## Minimum direct gaps computed for crystals of space group P2/m

For 11 crystals of space group P2/m, minimum direct gaps were calculated with LDA using VASP and are tabulated below. Geometries come from a prior relaxation with PBE+D3(BJ). The mean atomic mass column comes from the formula alone.

```
crystal    mean atomic mass (u)  minimum direct gap (eV)
HfSeS                      96.5                    0.525
TaSbBr8                    94.2                    0.380
W2SeS3                     90.5                    1.288
LiInI2Br2                  89.2                    1.503
HfPtS4                     83.6                    0.798
PtSnS4                     73.7                    0.979
Hf3TiS8                    70.0                    0.222
ZrHfS4                     66.3                    0.774
ZrHf2TiS8                  62.7                    0.396
Mo2SeS3                    61.2                    1.250
TaSbF8                     45.5                    2.487
```

Here the minimum direct gap says little about the mean atomic mass. The 5 crystals that contain hafnium have a mean minimum direct gap of 0.543 eV, the others one of 1.315 eV.